## Crystals of three elements: Fermi velocity and density of states near the Fermi level

We calculated the Fermi velocity and density of states near the Fermi level of 8 crystals of three elements. The method was PBEsol, and the program was FLEUR MaX-R8.1. All calculations start from structures that rev-vdW-DF2 had already relaxed.

```
crystal         mean Fermi velocity (×10⁵ m/s)  DOS within 0.2 eV of the Fermi level (states/eV per atom)
PdPtSe2 (R3m)                              6.3                                                       0.55
PdPtS2 (R3m)                               5.8                                                       0.55
PdPtTe2 (R3m)                              7.5                                                       0.52
InAuSi (I4mm)                              9.6                                                       0.45
InCuSi (I4mm)                             10.3                                                       0.41
CdSnTe2 (P4mm)                             4.6                                                       0.39
Al2PN (P-3m1)                              9.8                                                       0.30
GePbC2 (P3m1)                              5.3                                                       0.27
```

Fermi velocity and density of states near the Fermi level show no clear relation in this table. 3 crystals in the table contain palladium. Their mean density of states near the Fermi level is 0.54 states/eV per atom. The remaining crystals average 0.36 states/eV per atom.